For 9 niobium vacancies, the defect formation energy, maximum shift of a host atom and outward shift of the neighbours were calculated with PET-MAD-S 1.6, using UPET 0.3.1, and the results are collected in the following table.

| crystal | crystal structure | defect | defect formation energy (eV) | max. shift of a host atom (Å) | mean outward shift of neighbours (Å) |
|---|---|---|---|---|---|
| TaNb5C6 | P-6 | Nb vacancy (site 1 of 4), cell of 35 atoms | 4.35 | 0.30 | 0.3 |
| NbSeS | – | Nb vacancy, sheet, cell of 35 atoms | 5.23 | 0.19 | 0.1 |
| Ti3NbSi4 | Pmmm | Nb vacancy, cell of 31 atoms | 1.45 | 0.17 | −0.1 |
| HfNb2CN2 | P-3m1 | Nb vacancy, cell of 23 atoms | 2.30 | 0.13 | 0.0 |
| TaNb2N3 | P-6m2 | Nb vacancy, cell of 23 atoms | 2.97 | 0.11 | 0.1 |
| Nb2InC | P6_3/mmc | Nb vacancy, cell of 31 atoms | 2.81 | 0.10 | 0.0 |
| TaNbC | P3m1 | Nb vacancy, cell of 26 atoms | 4.58 | 0.09 | 0.1 |
| Nb2PC | P6_3/mmc | Nb vacancy, cell of 31 atoms | 3.90 | 0.08 | 0.0 |
| NbAlRu2 | Heusler | Nb vacancy, cell of 31 atoms | 4.26 | 0.08 | 0.0 |

The defect formation energy ranges from 1.45 eV for the Nb vacancy in Ti3NbSi4 to 5.23 eV for the Nb vacancy in NbSeS. In general, a larger outward shift of the neighbours goes together with a higher defect formation energy. An exception is the Nb vacancy in TaNb5C6. Its outward shift of the neighbours of 0.3 Å exceeds the 0.1 Å of the Nb vacancy in NbSeS, but its defect formation energy, 4.35 eV, is lower than that of the Nb vacancy in NbSeS, 5.23 eV. The defects are neutral, and their energies refer to atoms exchanged with the pure elements.